For 15 crystals that contain gallium, the table shows minimum direct gaps. These are results of PBEsol calculations run in GPAW 26.7.0. The column of mean atomic mass needs no calculation, only the formula.

| crystal | structure | minimum direct gap (eV) | mean atomic mass (u) |
|---|---|---|---|
| SrCaGa2H2F8 | I4/mmm | 4.7 | 30 |
| Al2GaN3 | Imm2 | 3.3 | 28 |
| ScGaN2 | P-4m2 | 2.8 | 36 |
| SrGa2S4 | Cccm | 2.7 | 51 |
| Sc2GaInO6 | P-6m2 | 2.5 | 37 |
| Ga2S3 | I4_1md | 2.4 | 47 |
| Al5GaAs6 | Cm | 1.4 | 55 |
| Al5GaAs6 | Pmm2 | 1.3 | 55 |
| Ga2HgSe2 | C2/m | 1.0 | 100 |
| Ga2AsCl | Pmn2_1 | 1.0 | 62 |
| GaInP2 | R3m | 0.7 | 62 |
| AlGa5As6 | R3 | 0.6 | 69 |
| Al2GaSb2P | Imm2 | 0.6 | 66 |
| GaCd2AgTe4 | I-42m | 0.5 | 114 |
| GaCuSeS | I2_12_12_1 | 0.4 | 61 |

On the whole, the minimum direct gap is smaller where the mean atomic mass is higher. Not every pair follows the tendency. Ga2HgSe2 has a higher mean atomic mass than GaCuSeS (100 u and 61 u), but its minimum direct gap is larger (1.0 eV and 0.4 eV). Of the crystals listed, SrCaGa2H2F8 has the largest minimum direct gap (4.7 eV). The smallest belongs to GaCuSeS (0.4 eV).